The table lists Young's modulus and elastic constant C12 for 16 crystals of space group R3m. All values were calculated with PBEsol in the unnamed plane-wave code.

```
crystal      Young's modulus (GPa)  C12 (GPa)
ZrAlCN                         267     133.77
HfTiC                          206      74.78
Zn4CdSe2S3                      72      51.78
Al3B2AsP4                      144      50.72
AgSbS2                          43      42.24
Zn4TeSe3                        71      41.30
Al2SbP                          90      40.66
Mg2Cd2TeS3                      44      40.61
GaIn3Sb2P2                      69      36.99
Cd5Te4Se                        39      33.01
HgZnTe2                         47      32.18
AlGaIn2Sb4                      61      31.91
Ba2ClF3                         36      29.49
Ge4TeSe3                        76      25.56
Tl3BiSe3                        23      13.60
Cs2TiBr3Cl3                     15       7.24
```

A higher elastic constant C12 mostly goes with a higher Young's modulus. This is a tendency, not a strict rule. Compare AgSbS2 with Ge4TeSe3. The elastic constant C12 of AgSbS2 is higher: 42.24 GPa against 25.56 GPa. The Young's modulus of AgSbS2 is lower: 43 GPa against 76 GPa. The Young's modulus is highest for ZrAlCN (267 GPa). It is lowest for Cs2TiBr3Cl3 (15 GPa).